Table of mean nearest-neighbour distance and density for crystals that contain platinum

For 12 crystals that contain platinum I calculated the mean nearest-neighbour distance and density with r2SCAN, using VASP, and collected the results below.

| crystal | structure | mean nearest-neighbour distance (Å) | density (g/cm³) |
|---|---|---|---|
| CuPt | C2 | 2.63 | 15.760 |
| PtBi2 | Pa-3 | 2.80 | 13.101 |
| Ga3Pt2 | P-3m1 | 2.52 | 12.147 |
| LiPt2Sn | P6_3/mmc | 2.68 | 12.143 |
| Nb2NiPt | P2/m | 2.67 | 11.986 |
| Cu5Pt | P2/m | 2.52 | 11.564 |
| Ni3PdPt2Si3 | Amm2 | 2.39 | 10.743 |
| PdPtSiGe | Pm | 2.45 | 10.667 |
| Co2Pt2Si3Ge | Pm | 2.32 | 10.215 |
| PtS | zinc blende | 2.33 | 9.726 |
| Co2NiPtGe8 | C2/m | 2.43 | 8.464 |
| CoNiPtSi6 | Imm2 | 2.33 | 6.477 |

The density runs from 6.477 g/cm³ for CoNiPtSi6 up to 15.760 g/cm³ for CuPt. As a rule, though with exceptions, the mean nearest-neighbour distance is larger where the density is higher. CuPt and LiPt2Sn go against this. CuPt has the higher density of the two (15.760 g/cm³ against 12.143 g/cm³), yet its mean nearest-neighbour distance is smaller: 2.63 Å against 2.68 Å. Averaged over the 3 crystals that contain cobalt, the density is 8.385 g/cm³. For the rest it is 11.982 g/cm³.